Lattice parameter a and Fermi velocity for a set of crystals of space group Pmmm that contain platinum

The table below lists the lattice parameter a and Fermi velocity of 9 crystals of space group Pmmm that contain platinum, calculated with PBEsol in Quantum ESPRESSO.

| crystal | a (Å) | mean Fermi velocity (×10⁵ m/s) |
|---|---|---|
| Co2NiPt | 2.5795 | 2.94 |
| MnCo2Pt | 2.5921 | 2.16 |
| Ni3Pt | 2.5985 | 2.35 |
| NiPtRu2 | 2.6513 | 2.99 |
| Cu3Pt | 2.6819 | 6.71 |
| TiCoCuPt | 3.5115 | 3.51 |
| CoNiPtRu | 3.5397 | 2.75 |
| MnNiPtRu | 3.5588 | 3.07 |
| CoNiCuPt | 3.5803 | 2.30 |

For these crystals, knowing the lattice parameter a gives little indication of the Fermi velocity. For NiPtRu2 and Cu3Pt the lattice parameter a is 2.6513 Å and 2.6819 Å, nearly equal, whereas the Fermi velocity is clearly different, 2.99 ×10⁵ m/s and 6.71 ×10⁵ m/s.